For 9 crystals of space group Cm, the shear modulus and transverse speed of sound were calculated with PET-OMat-S using UPET. The values are given below.

| crystal | shear modulus (GPa) | transverse speed of sound (km/s) |
|---|---|---|
| Co4NiCu5 | 60.7 | 2.6 |
| Ni2PdPt2 | 68.1 | 2.1 |
| Ba3SrPb4 | 12.2 | 1.4 |
| CoCu | 67.1 | 2.7 |
| In6Sb5As | 18.2 | 1.8 |
| Si4Ge3Pb2C3 | 22.7 | 2.0 |
| Si5Ge3SnC3 | 68.8 | 4.0 |
| SiGe4Sn5 | 28.7 | 2.4 |
| Mg6Se5S | 15.4 | 2.3 |

The lowest shear modulus is obtained for Ba3SrPb4 (12.2 GPa) and the highest shear modulus for Si5Ge3SnC3 (68.8 GPa). On the whole, transverse speed of sound increases along with shear modulus: where the shear modulus is higher, the transverse speed of sound is usually higher too. An exception is found for Ni2PdPt2 and Co4NiCu5: Ni2PdPt2 has the higher shear modulus of the two (68.1 GPa against 60.7 GPa), yet its transverse speed of sound is lower (2.1 km/s against 2.6 km/s). Similar shear modulus does not mean similar transverse speed of sound here: Ni2PdPt2 and Si5Ge3SnC3 are at 68.1 GPa and 68.8 GPa in shear modulus, but at 2.1 km/s and 4.0 km/s in transverse speed of sound.